Calculated density of states near the Fermi level and maximum atomic spin moment of films that contain copper

For 6 films that contain copper, the density of states near the Fermi level and maximum atomic spin moment were calculated with vdW-DF-cx using SIESTA 5.4.2. The results are collected in the following table. The crystal structures used in these calculations had previously been relaxed with PBEsol.

| crystal | crystal structure | film | DOS within 0.2 eV of the Fermi level (states/eV per atom) | max. spin moment of an atom (μB) |
|---|---|---|---|---|
| CuRu3(111) | Cu3Au type | 8.6 Å | 1.7 | 0.323 |
| NiCu(001) | C2/m | 12.7 Å | 1.2 | 0.331 |
| CoCu(100) | C2/m | 16.2 Å | 1.0 | 1.612 |
| Co3Cu(001) | – | 8 Å, Cu at the surface | 1.1 | 1.665 |
| Co2CuAg(010) | Cm | 6.5 Å | 1.0 | 1.810 |
| Fe3Ni5Cu2(110) | – | 9 Å, Cu at the surface | 0.8 | 2.582 |

The maximum atomic spin moment ranges from 0.323 μB for CuRu3(111) to 2.582 μB for Fe3Ni5Cu2(110). Crystals with a higher density of states near the Fermi level tend to have a smaller maximum atomic spin moment, although the relation is not strict. One departure from the trend concerns Co3Cu(001) and CoCu(100). With a density of states near the Fermi level of 1.1 states/eV per atom, Co3Cu(001) lies above CoCu(100) at 1.0 states/eV per atom, but its maximum atomic spin moment, 1.665 μB, is larger than that of CoCu(100), 1.612 μB.